### Mean nearest-neighbour distance and density of states near the Fermi level in a set of crystals that contain selenium

For 10 crystals that contain selenium, the mean nearest-neighbour distance and density of states near the Fermi level were calculated with vdW-DF-cx using VASP, and the results are collected in the table below.

```
crystal           mean nearest-neighbour distance (Å)  DOS within 0.2 eV of the Fermi level (states/eV per atom)
HfTiSe4 (Cmmm)                                   2.55                                                        0.1
TiSeS (P3m1)                                     2.45                                                        0.2
TaWSe4 (P-6m2)                                   2.57                                                        0.4
TaMoSe4 (P-6m2)                                  2.56                                                        0.4
Ti3Te5Se (R3)                                    2.66                                                        0.5
InSe (rock salt)                                 2.92                                                        0.5
TiTaSe4 (P-6m2)                                  2.58                                                        0.7
AlWSe4 (Cmmm)                                    2.49                                                        0.7
NbSe2 (R3m)                                      2.60                                                        0.9
RhSe2 (rutile)                                   2.44                                                        1.2
```

In terms of density of states near the Fermi level, RhSe2 (1.2 states/eV per atom) and HfTiSe4 (0.1 states/eV per atom) mark the two ends of the range. In this table the density of states near the Fermi level and the mean nearest-neighbour distance vary without any obvious connection to one another. Splitting the table, the 4 entries that contain titanium average 0.4 states/eV per atom in density of states near the Fermi level, compared with 0.7 states/eV per atom for the others.